The table below summarises the density of states near the Fermi level and mean nearest-neighbour distance of 8 crystals that contain selenium. All values were obtained from PBE+D3(BJ) calculations performed in CP2K 2026.2.

```
crystal             DOS within 0.2 eV of the Fermi level (states/eV per atom)  mean nearest-neighbour distance (Å)
CdSnTeSe (Pmm2)                                                         0.133                               2.8552
CdPbTeSe (Amm2)                                                         0.125                               2.8561
Cd3TeSe2 (P-3m1)                                                        0.229                               2.8756
GeSnSeC (R3m)                                                           0.409                               2.2517
BiSe3 (R3m)                                                             0.704                               2.9347
GaSbTe2Se (R3m)                                                         0.191                               2.8524
AgSe2N (Imm2)                                                           0.502                               1.9081
AgSe (zinc blende)                                                      0.896                               2.5535
```

Values of the mean nearest-neighbour distance range from 1.9081 Å for AgSe2N to 2.9347 Å for BiSe3. Within this set, the mean nearest-neighbour distance shows no evident dependence on the density of states near the Fermi level.